Computed Debye temperature, longitudinal speed of sound and elastic constant C33 across crystals of space group P-6m2 that contain carbon

This table contains 11 crystals of space group P-6m2 that contain carbon and their Debye temperature, longitudinal speed of sound and elastic constant C33, each calculated with PET-OMat-S in UPET.

| crystal | elastic Debye temperature (K) | longitudinal speed of sound (km/s) | C33 (GPa) |
|---|---|---|---|
| SiC | 1158 | 12.01 | 853 |
| Ti4AlSiC2 | 719 | 8.47 | 323 |
| Ti6CrGeC4 | 644 | 7.99 | 348 |
| Cr4GaSiC2 | 615 | 7.19 | 321 |
| NbCrAlC | 587 | 7.09 | 261 |
| TaW2C3 | 574 | 6.55 | 774 |
| TiTa8AlC6 | 423 | 5.47 | 379 |
| ZrTi6CrC4 | 422 | 6.45 | 220 |
| Ge3C | 352 | 4.70 | 180 |
| ScIn3C3 | 261 | 4.49 | 113 |
| Cd3Ge3B2C2 | 246 | 4.23 | 107 |

SiC shows the highest elastic constant C33, 853 GPa, while Cd3Ge3B2C2 shows the lowest elastic constant C33, 107 GPa. The Debye temperature is mostly higher where the elastic constant C33 is higher, though not in every case. TaW2C3 and Ti4AlSiC2 run against this tendency: TaW2C3 has the higher elastic constant C33 (774 GPa against 323 GPa), yet its Debye temperature is lower (574 K against 719 K).